Elastic constant C33 and bulk modulus for a set of crystals of space group R3m

The table below gives the elastic constant C33 and bulk modulus of 11 crystals of space group R3m, calculated with PET-OMat-S in UPET 0.3.1. The mean atomic mass follows from the formula alone and was not calculated.

\begin{tabular}{lrrr}
\hline
crystal & mean atomic mass (u) & C33 (GPa) & bulk modulus (GPa) \\
\hline
ZrCrCN & 42.31 & 368 & 231.52 \\
Ge4PbC5 & 55.78 & 349 & 139.03 \\
AlCu2Ir & 86.57 & 293 & 176.80 \\
MgGeN2 & 31.24 & 284 & 125.21 \\
Al5NiRu & 42.10 & 195 & 111.75 \\
GaAlP2 & 39.66 & 161 & 78.38 \\
Ga3In4P7 & 63.23 & 134 & 64.22 \\
Si2Ge7Sn & 68.33 & 128 & 57.15 \\
Si3Ge5Sn2 & 68.48 & 123 & 57.72 \\
NaTiIN & 52.94 & 81 & 59.30 \\
AlIn4Sb5 & 109.51 & 77 & 41.01 \\
\hline
\end{tabular}

The elastic constant C33 and the bulk modulus tend to rise together: crystals with a higher elastic constant C33 mostly show a higher bulk modulus. For Si2Ge7Sn and NaTiIN the tendency is reversed. The elastic constant C33 is 128 GPa for Si2Ge7Sn and 81 GPa for NaTiIN, while the bulk modulus is 57.15 GPa and 59.30 GPa, so that the bulk modulus of Si2Ge7Sn is lower despite its higher elastic constant C33. In the table, ZrCrCN has the highest elastic constant C33 and AlIn4Sb5 the lowest elastic constant C33, with values of 368 GPa and 77 GPa respectively.